### Computed maximum atomic spin moment and maximum gap near the Fermi level of point defects in crystals that contain magnesium

For 7 point defects in crystals that contain magnesium, the maximum atomic spin moment and maximum gap near the Fermi level were computed at the PBE level with Quantum ESPRESSO 7.5. The values are given in the table. The calculations were carried out on structures relaxed with r2SCAN.

```json
[
  {"crystal": "KMgF3", "crystal structure": "cubic perovskite", "defect": "F vacancy, cell of 39 atoms", "max. spin moment of an atom (μB)": 0.02, "max. gap near the Fermi level (eV)": 5.183},
  {"crystal": "MgZnO2", "crystal structure": "P3m1", "defect": "8.33% N", "max. spin moment of an atom (μB)": 0.48, "max. gap near the Fermi level (eV)": 1.297},
  {"crystal": "Mg2TiGeO6", "crystal structure": "R3", "defect": "Ga-doped, cell of 40 atoms", "max. spin moment of an atom (μB)": 0.10, "max. gap near the Fermi level (eV)": 3.315},
  {"crystal": "Mg2SiGeO6", "crystal structure": "R3", "defect": "In-doped, cell of 40 atoms", "max. spin moment of an atom (μB)": 0.08, "max. gap near the Fermi level (eV)": 4.065},
  {"crystal": "MgSnN2", "crystal structure": "R3m", "defect": "C-doped, cell of 28 atoms", "max. spin moment of an atom (μB)": 0.47, "max. gap near the Fermi level (eV)": 0.220},
  {"crystal": "Mg3CdF8", "crystal structure": "P2/m", "defect": "Mg vacancy (site 2 of 2), cell of 23 atoms", "max. spin moment of an atom (μB)": 0.37, "max. gap near the Fermi level (eV)": 4.698},
  {"crystal": "Mg3ZnO4", "crystal structure": "Pm-3m", "defect": "Zn vacancy, cell of 31 atoms", "max. spin moment of an atom (μB)": 0.13, "max. gap near the Fermi level (eV)": 3.242}
]
```

The maximum gap near the Fermi level ranged from 0.220 eV for C-doped MgSnN2 to 5.183 eV for the F vacancy in KMgF3. Across the table, the maximum atomic spin moment mostly decreased where the maximum gap near the Fermi level increased. The comparison of the Mg vacancy in Mg3CdF8 with Ga-doped Mg2TiGeO6 ran counter to this: a maximum gap near the Fermi level of 4.698 eV against 3.315 eV came with a maximum atomic spin moment of 0.37 μB against 0.10 μB, so the maximum atomic spin moment of the Mg vacancy in Mg3CdF8 was larger.